Listed here are the phonon-limited resistivity at 300 K and mean nearest-neighbour distance of 9 crystals that contain gold. All values were obtained from r2SCAN calculations run in the unnamed plane-wave code.

| crystal | structure | resistivity from phonons at 300 K (μΩ cm) | mean nearest-neighbour distance (Å) |
|---|---|---|---|
| Cu3Au | P6_3/mmc | 3.69 | 2.5756 |
| In3Ni2Au | Cmmm | 12.46 | 2.6619 |
| NiAuSn4 | P4/mmm | 14.17 | 2.7626 |
| CuAu3 | Cmmm | 4.07 | 2.8030 |
| CuAu3 | Cu3Au type | 5.01 | 2.8346 |
| AuPd | P4/mmm | 2.70 | 2.8357 |
| AgAu3 | P-3m1 | 3.27 | 2.8862 |
| In2Au | P4/mmm | 19.71 | 2.8869 |
| AgAu3 | I4/mmm | 3.37 | 2.9067 |

In this set of crystals, mean nearest-neighbour distance and phonon-limited resistivity at 300 K do not appear to be related in any clear way. The phonon-limited resistivity at 300 K of AgAu3 (P-3m1) (3.27 μΩ cm) and that of In2Au (19.71 μΩ cm) differ clearly, even though their mean nearest-neighbour distance is almost the same (2.8862 Å and 2.8869 Å).